Density of states near the Fermi level, density, mean nearest-neighbour distance and formation energy of crystals that contain silicon

The table covers 13 crystals that contain silicon. Each row gives density of states near the Fermi level, density, mean nearest-neighbour distance and formation energy as calculated with r2SCAN, using the unnamed code.

\begin{tabular}{lrrrrr}
\hline
crystal & structure & DOS within 0.2 eV of the Fermi level (states/eV per atom) & density (g/cm³) & mean nearest-neighbour distance (Å) & formation energy (eV/atom) \\
\hline
HfTaSi & P4/nmm & 0.371 & 12.1 & 2.718 & -0.70 \\
SiGe5Pb4 & Imm2 & 0.137 & 6.9 & 2.617 & 0.24 \\
Si3Sn2Pb3 & Pm & 0.248 & 6.4 & 2.599 & 0.29 \\
HfTa2Si6 & C222 & 0.196 & 8.8 & 2.587 & -0.47 \\
ZrTiMo2Si4 & Pmm2 & 0.565 & 5.9 & 2.542 & -0.32 \\
MnCoRuSi & F-43m & 0.444 & 8.5 & 2.493 & -0.48 \\
VCoSi2 & Pmmm & 0.742 & 6.0 & 2.488 & -0.27 \\
Zr2Ni2PtRuSi4 & C222 & 0.449 & 8.0 & 2.438 & -0.86 \\
Ni2Pt2SiGe & P4mm & 0.121 & 12.8 & 2.344 & -0.51 \\
CoWSi4 & P4/mmm & 0.254 & 7.0 & 2.339 & -0.17 \\
CoPdSiGe & Pm & 0.282 & 8.1 & 2.333 & -0.36 \\
CoNiRuSi6 & P3m1 & 0.327 & 5.3 & 2.310 & -0.37 \\
SnGeSiC & R3m & 0.023 & 5.2 & 2.096 & 0.34 \\
\hline
\end{tabular}

As a rule, though not a strict one, a crystal with a higher formation energy has a lower density. SiGe5Pb4 and CoNiRuSi6 go against this: SiGe5Pb4 has the higher formation energy (0.24 eV/atom against −0.37 eV/atom), yet its density is higher, 6.9 g/cm³ against 5.3 g/cm³. Of all the crystals here, Ni2Pt2SiGe comes out with the highest density (12.8 g/cm³), while SnGeSiC has the lowest (5.2 g/cm³).